### Table of minimum direct gap and mean nearest-neighbour distance for crystals of four elements

The following table contains the minimum direct gap and mean nearest-neighbour distance of 12 crystals of four elements. These values were obtained by calculation with PBEsol, run in Quantum ESPRESSO 7.5.

```json
[
  {"crystal": "ZrHfTi2O8 (I-4m2)", "minimum direct gap (eV)": 3.531, "mean nearest-neighbour distance (Å)": 1.8473},
  {"crystal": "ZnBe3Se2S2 (R3m)", "minimum direct gap (eV)": 2.637, "mean nearest-neighbour distance (Å)": 2.1634},
  {"crystal": "K2GePbO4 (C2)", "minimum direct gap (eV)": 2.998, "mean nearest-neighbour distance (Å)": 2.0734},
  {"crystal": "Sc3GaInN5 (I4mm)", "minimum direct gap (eV)": 0.425, "mean nearest-neighbour distance (Å)": 2.1649},
  {"crystal": "LaSc3B4O12 (R32)", "minimum direct gap (eV)": 4.461, "mean nearest-neighbour distance (Å)": 1.5349},
  {"crystal": "Cs4HfTiCl12 (R-3m)", "minimum direct gap (eV)": 2.391, "mean nearest-neighbour distance (Å)": 2.6634},
  {"crystal": "MgZnSiO4 (I2_12_12_1)", "minimum direct gap (eV)": 3.557, "mean nearest-neighbour distance (Å)": 1.7371},
  {"crystal": "ZnBePbSe3 (P3m1)", "minimum direct gap (eV)": 0.912, "mean nearest-neighbour distance (Å)": 2.4150},
  {"crystal": "Al3Ga2P4N (Cm)", "minimum direct gap (eV)": 1.073, "mean nearest-neighbour distance (Å)": 2.1861},
  {"crystal": "CsRbTiF6 (P3m1)", "minimum direct gap (eV)": 5.042, "mean nearest-neighbour distance (Å)": 2.1383},
  {"crystal": "Mg2Cd2SeS3 (P3m1)", "minimum direct gap (eV)": 1.156, "mean nearest-neighbour distance (Å)": 2.4982},
  {"crystal": "Zn3CdSeS3 (Pm)", "minimum direct gap (eV)": 1.502, "mean nearest-neighbour distance (Å)": 2.3534}
]
```

The minimum direct gap ranged from 0.425 eV for Sc3GaInN5 to 5.042 eV for CsRbTiF6. Crystals with a larger minimum direct gap tended to have a smaller mean nearest-neighbour distance. This tendency did not hold for Cs4HfTiCl12 and Sc3GaInN5. Although Cs4HfTiCl12 had the larger minimum direct gap (2.391 eV against 0.425 eV), its mean nearest-neighbour distance of 2.6634 Å was larger than the 2.1649 Å of Sc3GaInN5. The 4 crystals that contain oxygen had a mean minimum direct gap of 3.637 eV, compared with 1.892 eV for the others.